The 8 crystals of space group R-3 in the table below are compared by their mean nearest-neighbour distance, Young's modulus and elastic constant C33, which were computed with the unnamed code at the PBE level.

| crystal | mean nearest-neighbour distance (Å) | Young's modulus (GPa) | C33 (GPa) |
|---|---|---|---|
| TiNiO3 | 1.9151 | 207.0 | 252 |
| Li2TaSbO6 | 1.9801 | 249.6 | 274 |
| Li2TaNbO6 | 1.9986 | 239.2 | 275 |
| Lu4Ti3O12 | 2.0066 | 225.7 | 172 |
| HfCoO3 | 2.0488 | 127.0 | 211 |
| MgSnO3 | 2.0630 | 187.2 | 219 |
| Sc3InO6 | 2.0819 | 191.9 | 235 |
| Lu2O3 | 2.1925 | 176.1 | 165 |

At 2.1925 Å, the mean nearest-neighbour distance of Lu2O3 is the largest in the table, whereas TiNiO3 has the smallest mean nearest-neighbour distance, with 1.9151 Å. There is a tendency in the table for a larger mean nearest-neighbour distance to go together with a lower Young's modulus, even if not every crystal fits it. Li2TaNbO6 does not follow this trend, however: its mean nearest-neighbour distance is larger than that of TiNiO3 (1.9986 Å against 1.9151 Å), yet its Young's modulus, 239.2 GPa, is higher than the 207.0 GPa of TiNiO3.